**Point defects in crystals that contain arsenic: maximum shift of a host atom, outward shift of the neighbours and density of states near the Fermi level**

Using PBEsol as implemented in VASP 6.6.1, we obtain the maximum shift of a host atom, outward shift of the neighbours and density of states near the Fermi level of 10 point defects in crystals that contain arsenic, shown in the table.

| crystal | crystal structure | defect | max. shift of a host atom (Å) | mean outward shift of neighbours (Å) | DOS within 0.4 eV of the Fermi level (states/eV per atom) |
|---|---|---|---|---|---|
| Al2Ga2AsN3 | Pm | N vacancy (site 1 of 3), cell of 31 atoms | 1.350 | -0.1 | 0.12 |
| ZnSiSbAs | R3m | As vacancy, cell of 27 atoms | 0.530 | 0.0 | 0.16 |
| Al7GaAs8 | C2/m | Al-on-As antisite (site 1 of 3), cell of 32 atoms | 0.331 | 0.1 | 0.27 |
| CuAsS | Pnma | Cu-on-S antisite, cell of 24 atoms | 0.317 | 0.1 | 0.17 |
| SrPd2AsP | I4mm | As-on-P antisite, cell of 25 atoms | 0.175 | 0.1 | 0.41 |
| BaPtAs | P2_13 | As-on-Pt antisite, cell of 24 atoms | 0.172 | 0.2 | 0.47 |
| Re3As2S3 | P-62m | Re vacancy, cell of 23 atoms | 0.106 | 0.0 | 0.56 |
| NaFeAs | P4/nmm | Na vacancy, cell of 23 atoms | 0.101 | 0.0 | 0.65 |
| MgSiAs2 | R-3m | Mg vacancy, cell of 51 atoms | 0.093 | 0.0 | 0.41 |
| SnAs | rock salt | As vacancy, cell of 31 atoms | 0.005 | 0.0 | 0.42 |

The highest density of states near the Fermi level belongs to the Na vacancy in NaFeAs, with 0.65 states/eV per atom. At the other end, the density of states near the Fermi level of the N vacancy in Al2Ga2AsN3 is lowest, with 0.12 states/eV per atom. A higher density of states near the Fermi level largely goes together with a smaller maximum shift of a host atom, though not for every pair of crystals. The tendency does not hold for the As-on-Pt antisite in BaPtAs and the Mg vacancy in MgSiAs2. With a density of states near the Fermi level of 0.47 states/eV per atom, the As-on-Pt antisite in BaPtAs exceeds the Mg vacancy in MgSiAs2 (0.41 states/eV per atom) in this respect, but its maximum shift of a host atom of 0.172 Å is larger than that of the Mg vacancy in MgSiAs2, which is 0.093 Å.